Values of mean nearest-neighbour distance and formation energy across crystals of space group Imma

The table below lists the mean nearest-neighbour distance and formation energy of 10 crystals of space group Imma, all calculated with PBE in Quantum ESPRESSO.

| crystal | mean nearest-neighbour distance (Å) | formation energy (eV/atom) |
|---|---|---|
| KPbP | 3.2056 | -0.06 |
| TaAl4W | 2.7060 | -0.08 |
| YZnPb | 2.9961 | -0.25 |
| TiTaAl4 | 2.7269 | -0.33 |
| Zr2SnN4 | 2.1278 | -0.86 |
| Hf2TiNbN4 | 2.2099 | -1.53 |
| Li2PdP2O7 | 1.6581 | -1.98 |
| VCrO4 | 1.7727 | -2.14 |
| MgF2 | 1.9281 | -3.43 |
| La2HfTiO7 | 2.1048 | -3.43 |

There is a rough trend in the table: a larger mean nearest-neighbour distance mostly comes with a higher formation energy. An exception to watch for is La2HfTiO7. Its mean nearest-neighbour distance of 2.1048 Å is above the 1.6581 Å of Li2PdP2O7, and still its formation energy (-3.43 eV/atom) is lower than that of Li2PdP2O7 (-1.98 eV/atom). No crystal in the table has a mean nearest-neighbour distance above that of KPbP (3.2056 Å) or below that of Li2PdP2O7 (1.6581 Å).